Formation energy and mean nearest-neighbour distance for a set of crystals that contain silicon

This table holds calculated formation energy and mean nearest-neighbour distance for 14 crystals that contain silicon. The method is PET-OMat-S, the program UPET.

| crystal | formation energy (eV/atom) | mean nearest-neighbour distance (Å) |
|---|---|---|
| NbCoSi (P-62m) | -0.6237 | 2.45 |
| Hf2SiC3 (Cm) | 0.2103 | 1.88 |
| Hf6AlSiC4 (P-6m2) | -0.8786 | 2.37 |
| Si4GeSn3 (Fmm2) | 0.1364 | 2.51 |
| ZrSiGe (F222) | -0.5459 | 2.71 |
| YAg3Si2 (P6/mmm) | -0.0679 | 2.74 |
| NiPt3SiGe3 (Pm) | -0.4629 | 2.44 |
| Si3Sn2Pb3 (P3m1) | 0.3716 | 2.68 |
| Si7Ge (R3) | 0.1626 | 2.36 |
| Nb3Si4As2 (C222) | -0.4219 | 2.59 |
| Cu7Si (Fm-3m) | -0.0383 | 2.56 |
| Zr4Pd3PtSiGe3 (Pm) | -0.9577 | 2.62 |
| Au4SiPbP4 (Amm2) | -0.0286 | 2.37 |
| ScAlSi (P-6m2) | -0.4446 | 2.59 |

Sorting by mean nearest-neighbour distance leaves the formation energy without any clear pattern. Similar mean nearest-neighbour distance does not mean similar formation energy: Hf6AlSiC4 and Si7Ge have 2.37 Å and 2.36 Å, but -0.8786 eV/atom and 0.1626 eV/atom.